We look at the band gap and electron affinity of 15 films with (110) faces that contain oxygen. The numbers are calculated, not measured. The method is r2SCAN, and the program is the unnamed code.

```
crystal         crystal structure                     film  band gap (eV)  electron affinity (eV)
LuVO4(110)               I4_1/amd                    7.5 Å          3.015                     4.9
ZrTiO4(110)                  C2/m                    3.7 Å          4.257                     3.4
Mg5Zn2O7(110)                   –  10 Å, Zn at the surface          1.738                     4.2
Sr2SnO4(110)                 Cmce                   13.0 Å          2.920                     2.5
BSbO4(110)               I4_1/amd                    8.9 Å          2.183                     6.3
Ba2YNbO6(110)               Fm-3m                    6.0 Å          2.761                     2.4
In2Ge2O7(110)                C2/m                    5.2 Å          2.352                     5.4
K2O(110)             antifluorite                    6.7 Å          1.309                     1.3
WSnO4(110)                 I4_1md                    4.8 Å          3.769                     2.7
MgO(110)                rock salt                    4.5 Å          1.889                     2.7
MoO2(110)                fluorite                    8.7 Å          0.804                     3.4
SiO2(110)                  rutile                    8.9 Å          4.450                     3.6
SnSiO4(110)                C222_1                   15.4 Å          3.270                     5.4
YTaO4(110)                   C2/c                    4.7 Å          5.008                     1.5
CaZn2CdO4(110)                  –   9 Å, Ca at the surface          0.811                     3.2
```

Compare the band gap with the electron affinity. No clear pattern connects the two in this table. The range of the band gap runs from 0.804 eV for MoO2(110) to 5.008 eV for YTaO4(110).